**Crystals of two elements: maximum atomic spin moments**

This table gives calculated values of the maximum atomic spin moments for 16 crystals of two elements, obtained with LDA in FLEUR. Before these calculations, the structures had been relaxed with a different method, rev-vdW-DF2. No calculation is involved in the mean atomic mass, which follows from the composition given by the formula.

```
crystal,max. spin moment of an atom (μB),mean atomic mass (u)
CeTe3 (Cmcm),0.678,130.73
FeSe (zinc blende),0.000,67.41
FeCl2 (C2/m),3.401,42.25
MnI2 (CdI2 type),4.380,102.91
CoCl2 (R-3m),2.457,43.28
CuBr2 (CdI2 type),0.000,74.45
CrS2 (Fd-3m),2.055,38.71
NiCl2 (R-3m),1.398,43.20
CrTe2 (Pa-3),2.491,102.40
CrCl3 (C2/m),2.716,39.59
CoO2 (CdI2 type),0.475,30.31
MnBr2 (C2/m),4.332,71.58
CuCl2 (R-3m),0.000,44.82
CrSe2 (CdI2 type),2.283,69.98
MnCl2 (R-3m),4.419,41.95
CuCl2 (C2/m),0.001,44.82
```

The table shows no clear relation between mean atomic mass and maximum atomic spin moment. Among the 3 crystals that contain manganese, the maximum atomic spin moment averages 4.377 μB, and among the others it averages 1.381 μB. Compare MnI2 and CrTe2. Their mean atomic masses, 102.91 u and 102.40 u, are close, while their maximum atomic spin moments, 4.380 μB and 2.491 μB, differ markedly.